## Minimum direct gaps of crystals that contain tellurium

Listed are 10 crystals that contain tellurium with their minimum direct gaps, as calculated with PBEsol+D3(BJ) in GPAW 26.7.0. The crystal structures were relaxed beforehand with PBE+D3(BJ). The column for mean atomic mass reflects the formula alone, not the calculations.

```
crystal      structure  mean atomic mass (u)  minimum direct gap (eV)
MgTe         rock salt                 75.95                     2.31
TeO2              Pbca                 53.20                     1.92
Ga3Te2Se            Cm                 90.56                     0.67
CdPTe3            C2/m                105.24                     0.50
BiSbTe2Se       P2_1/m                132.98                     0.28
As2Te2S            R3m                 87.42                     0.27
Ga3InTe4          P3m1                104.30                     0.19
Sb2Te2Se           R3m                115.54                     0.18
BiSb3Te3Se3         Cm                119.40                     0.16
InTe               R3m                121.21                     0.15
```

Mean atomic mass and minimum direct gap tend to move in opposite directions, a higher mean atomic mass mostly going with a smaller minimum direct gap. Although the mean atomic mass of BiSbTe2Se is higher than that of Sb2Te2Se (132.98 u against 115.54 u), its minimum direct gap is larger (0.28 eV against 0.18 eV). The comparison of CdPTe3 with As2Te2S also runs counter to the tendency. The mean atomic mass of CdPTe3 is higher (105.24 u against 87.42 u), while its minimum direct gap (0.50 eV) is larger than that of As2Te2S (0.27 eV). The largest minimum direct gap, 2.31 eV, belongs to MgTe, the smallest, 0.15 eV, to InTe.